## Films with (11-20) faces: calculated band gap, ionisation energy and electron affinity

For 7 films with (11-20) faces I calculated the band gap, ionisation energy and electron affinity with revPBE, using GPAW. The results are in the table. The structures were not relaxed in these runs, as that had already been done with PBE.

```
crystal            crystal structure    film  band gap (eV)  ionisation energy (eV)  electron affinity (eV)
KNaCl2(11-20)                   R-3m   8.5 Å          4.390                   5.909                     1.5
Zn3CdSe2S2(11-20)               P3m1   4.0 Å          2.778                   5.907                     3.1
GaInAsN(11-20)                  P3m1   3.7 Å          1.513                   4.909                     3.4
CdS(11-20)                  wurtzite   4.2 Å          2.567                   6.092                     3.5
GaAlSb2(11-20)                   R3m  11.0 Å          0.666                   4.447                     3.8
AlGaInP3(11-20)                 P3m1   8.0 Å          1.480                   5.419                     3.9
AlGaAsN(11-20)                   R3m   5.3 Å          0.568                   4.636                     4.1
```

In terms of electron affinity, AlGaAsN(11-20) was at the top with 4.1 eV and KNaCl2(11-20) at the bottom with 1.5 eV. There was a general tendency for a larger electron affinity to go with a smaller band gap.

This did not hold for CdS(11-20) compared with GaInAsN(11-20). With a larger electron affinity of 3.5 eV against 3.4 eV, CdS(11-20) still had a larger band gap, 2.567 eV against 1.513 eV. I split the table into the 4 crystals that contain gallium and the remainder. The mean electron affinity was 3.8 eV for the first group and 2.7 eV for the second.